Below are the band gaps of 7 crystals that contain hydrogen. We calculated them with PBEsol, using CP2K 2026.2. Structural relaxation was done first, with r2SCAN, not with the method used for the values here. The mean atomic mass is not a calculated result. It follows directly from the formula.

```
crystal         mean atomic mass (u)  band gap (eV)
AlGePbH (P3m1)                  77.0           0.00
RbAuH2S2 (Pm)                   58.1           1.13
SrAlGeH (P3m1)                  47.1           0.58
KPH2SeO3 (Cm)                   24.9           3.82
NiHO2 (Cmcm)                    22.9           0.00
MnHO2 (Cmcm)                    22.0           0.00
CaMgHN (Imma)                   19.8           1.94
```

There is no clear link between band gap and mean atomic mass in this table.